## Crystals of space group P6_3/mmc that contain sulfur, with mean nearest-neighbour distance and minimum direct gap

Each of the 11 crystals of space group P6_3/mmc that contain sulfur in this table has its mean nearest-neighbour distance and minimum direct gap given, calculated with PBEsol in VASP.

```
crystal  mean nearest-neighbour distance (Å)  minimum direct gap (eV)
TlBiS2                                 2.903                      0.4
MgS2                                   2.253                      1.0
PbS                                    2.855                      1.3
KNbS2                                  2.634                      1.4
NaNbS2                                 2.559                      1.4
AlCuS2                                 2.191                      1.5
LiNbS2                                 2.489                      1.6
AlAuS2                                 2.311                      1.7
LiAlS2                                 2.291                      2.3
YTlS2                                  2.838                      2.4
CaS                                    2.748                      3.0
```

Knowing the minimum direct gap of a crystal in this table tells us little about its mean nearest-neighbour distance. The mean nearest-neighbour distance ranges from 2.191 Å for AlCuS2 up to 2.903 Å for TlBiS2. Down one group of the periodic table: LiNbS2 2.489 Å, NaNbS2 2.559 Å, KNbS2 2.634 Å. The mean nearest-neighbour distance goes up at each step.